# Table: degree of spin polarisation near the Fermi level, maximum atomic spin moment, density of states near the Fermi level and Fermi velocity for crystals that contain iron

For this entry we calculated the degree of spin polarisation near the Fermi level, maximum atomic spin moment, density of states near the Fermi level and Fermi velocity of 8 crystals that contain iron, using WC as implemented in FLEUR MaX-R8.1. Before these calculations, all structures had been relaxed with PBE.

```
crystal   structure  degree of spin polarisation (%)  max. spin moment of an atom (μB)  DOS within 0.2 eV of the Fermi level (states/eV per atom)  mean Fermi velocity (×10⁵ m/s)
CrFeAs2       P-3m1                             39.2                              2.47                                                      0.649                             3.4
FeCo      CsCl type                             60.1                              2.78                                                      0.729                             3.4
TaFeNiPt       P4mm                             46.4                              2.89                                                      0.956                             3.2
FeGe       P6_3/mmc                             58.3                              1.98                                                      1.069                             2.7
FeCo2Ni      P4/mmm                             63.1                              2.68                                                      0.926                             3.1
Fe2CoPd         R3m                             63.7                              2.83                                                      0.911                             2.8
Fe2CoNi         R3m                             59.8                              2.53                                                      1.199                             2.3
Fe2CoPt         R3m                             59.2                              2.81                                                      0.897                             3.1
```

Look at Fe2CoNi 2.3 ×10⁵ m/s, Fe2CoPd 2.8 ×10⁵ m/s, Fe2CoPt 3.1 ×10⁵ m/s. One element is swapped for the next one down its group each time, and the Fermi velocity increases at every step. Crystals with a higher Fermi velocity tend to have a lower density of states near the Fermi level, though this is a tendency and not a strict rule. Take TaFeNiPt (Fermi velocity 3.2 ×10⁵ m/s, density of states near the Fermi level 0.956 states/eV per atom) and Fe2CoPd (Fermi velocity 2.8 ×10⁵ m/s, density of states near the Fermi level 0.911 states/eV per atom). The first has the higher Fermi velocity, but its density of states near the Fermi level is higher, which goes against the trend.